# A comparison of effective electron mass and density across crystals that contain tin

Here we consider 13 crystals that contain tin and report their effective electron mass and density, which were calculated at the r2SCAN+rVV10 level with the unnamed plane-wave code. The mean atomic mass simply reflects the formula of each crystal and is not a calculated result.

```
crystal,electron mass (mₑ),density (g/cm³),mean atomic mass (u)
Cd4SiGeSn2O12 (R-3),0.21,7.494,49
Ge2SnN4 (Imma),0.18,6.944,46
HfGe2SnO6 (P4/mmm),0.30,6.798,54
Zn2GeSnO6 (R3),0.24,6.606,42
SiGeSn2O8 (Immm),0.27,6.321,39
SnSiO4 (Immm),0.31,5.912,35
SnTeO4 (Pnma),1.02,5.109,52
SnS (Pnma),0.27,5.095,75
MgGe4SnO6 (Pmm2),0.42,4.929,44
GeSnS2 (P4mm),0.30,4.538,64
Ca2GeSnF8 (P4mm),0.72,4.267,35
Cs3TlSn2Cl12 (P-4m2),0.51,3.989,70
Si3Ge2SnC6 (P-62m),0.43,3.720,35
```

A higher density generally goes along with a smaller effective electron mass in this set. Among the departures from this tendency is SnTeO4. Its density of 5.109 g/cm³ exceeds the 4.538 g/cm³ of GeSnS2, whereas its effective electron mass (1.02 mₑ) is larger than the 0.30 mₑ found for GeSnS2.

The comparison of HfGe2SnO6 with SiGeSn2O8 gives a further case of this kind. With a density of 6.798 g/cm³, HfGe2SnO6 lies above SiGeSn2O8 at 6.321 g/cm³, and still its effective electron mass (0.30 mₑ) is larger than that of SiGeSn2O8 (0.27 mₑ). With densities of 5.109 g/cm³ and 5.095 g/cm³, SnTeO4 and SnS are almost alike in this respect, but their effective electron masses, 1.02 mₑ and 0.27 mₑ, are clearly apart.